# Calculated elastic constant C44, Poisson's ratio, Young's modulus and longitudinal speed of sound of elemental crystals

This table collects calculated elastic constant C44, Poisson's ratio, Young's modulus and longitudinal speed of sound for 8 elemental crystals, obtained with revTPSS in VASP 6.6.1.

| crystal | structure | C44 (GPa) | Poisson's ratio | Young's modulus (GPa) | longitudinal speed of sound (km/s) |
|---|---|---|---|---|---|
| Sn | diamond | 25.1 | 0.2940 | 52 | 3.5 |
| Ti | fcc | 66.8 | 0.3383 | 114 | 6.1 |
| Si | diamond | 74.7 | 0.2295 | 153 | 8.7 |
| Mo | bcc | 118.3 | 0.2932 | 348 | 6.7 |
| Fe | bcc | 118.6 | 0.3092 | 260 | 6.5 |
| Ni | fcc | 160.7 | 0.2962 | 297 | 6.5 |
| W | bcc | 161.0 | 0.2868 | 420 | 5.3 |
| C | diamond | 566.5 | 0.0766 | 1120 | 17.9 |

Of all entries, C has the highest Young's modulus, 1120 GPa, and Sn the lowest, 52 GPa. Most crystals with a higher elastic constant C44 also show a higher Young's modulus, although the pattern is not strict. The tendency does not hold for Fe and Mo. With 118.6 GPa against 118.3 GPa, Fe leads in elastic constant C44, while its Young's modulus of 260 GPa is lower than the 348 GPa of Mo.